The table below lists the bulk modulus, volume per atom, Young's modulus and maximum zone-centre phonon frequency without LO shift of 16 crystals of three elements, all of which were calculated with PET-OMat-S in UPET.

```
crystal    structure  bulk modulus (GPa)  volume per atom (Å³)  Young's modulus (GPa)  max. phonon at Γ, no LO shift (cm⁻¹)
MoSe2O9        P-3m1               125.1                  12.6                 270.28                                862.74
Si3GeSn           Cm                66.1                  23.8                 107.52                                468.02
W2MoSi6         Fmmm               210.7                  13.6                 379.00                                429.46
Hf3WSi8         Amm2               131.9                  15.8                 175.70                                428.09
Al10CoW          R-3               115.2                  15.1                 154.27                                405.78
Al2CoPt       P4/mmm               174.4                  13.2                 124.06                                405.52
Li2GdIn      Heusler                40.6                  20.7                  74.38                                335.35
GaMo4Te8       F-43m                61.0                  25.5                  99.54                                269.33
Ta2Ni3Ru3       Pmmm               238.8                  13.6                 292.24                                236.48
Cu6PtIr        P-6m2               175.2                  12.7                 145.92                                236.05
FePd2Pt         Pmmm               107.1                  14.2                 192.89                                228.85
MnCoPd2         Pmmm               129.6                  14.1                 163.60                                216.49
Hf6Ga2W        P-62m               113.6                  20.4                 102.05                                192.15
GaIn5Sb6          Pm                39.7                  35.4                  46.40                                184.93
NaHgCl2       P4/mmm                26.9                  26.0                  13.83                                149.10
InAgSn            Cm                46.9                  24.0                  18.11                                 97.41
```

The bulk modulus and the volume per atom appear to be inversely linked, since a higher bulk modulus generally comes with a smaller volume per atom in this set. When W2MoSi6 and MoSe2O9 are compared, the tendency is reversed: W2MoSi6 has the higher bulk modulus, 210.7 GPa against 125.1 GPa, yet its volume per atom is larger, 13.6 Å³ against 12.6 Å³. The two ends of the range of volume per atom are GaIn5Sb6, with the largest volume per atom of 35.4 Å³, and MoSe2O9, with the smallest volume per atom of 12.6 Å³. A mean volume per atom of 27.1 Å³ is found for the 3 crystals that contain gallium, against 16.9 Å³ for all the others.